Using CP2K 2026.2 at the revPBE+D3(BJ) level, we calculated the band gap, volume per atom and longitudinal speed of sound of 10 crystals that contain cadmium. The results are tabulated below.

| crystal | band gap (eV) | volume per atom (Å³) | longitudinal speed of sound (km/s) |
|---|---|---|---|
| MgCdO2 (P4/mmm) | 0.386 | 11.801 | 6.34 |
| Zn2Cd3SeS4 (R3m) | 0.718 | 23.171 | 4.21 |
| Cd3Hg2SeS4 (R3m) | 0.183 | 25.957 | 3.48 |
| Cd2SeS (P-4m2) | 0.907 | 26.613 | 3.70 |
| Cd2HgSe2S (I-4m2) | 0.235 | 27.478 | 3.36 |
| CdSe (zinc blende) | 0.704 | 28.352 | 3.51 |
| Cd5TeSe4 (I-4m2) | 0.584 | 29.600 | 3.37 |
| Cd4TeSe3 (P-43m) | 0.620 | 29.753 | 3.35 |
| Cd2TeSe (P-4m2) | 0.601 | 31.176 | 3.32 |
| CdTe (zinc blende) | 0.820 | 34.145 | 3.21 |

The longitudinal speed of sound ranges from 3.21 km/s for CdTe to 6.34 km/s for MgCdO2. Crystals with a larger volume per atom generally have a lower longitudinal speed of sound, although the trend is not without exceptions. Cd2SeS and Cd3Hg2SeS4 go against this tendency. Cd2SeS has the larger volume per atom (26.613 Å³ against 25.957 Å³), yet its longitudinal speed of sound is higher (3.70 km/s against 3.48 km/s).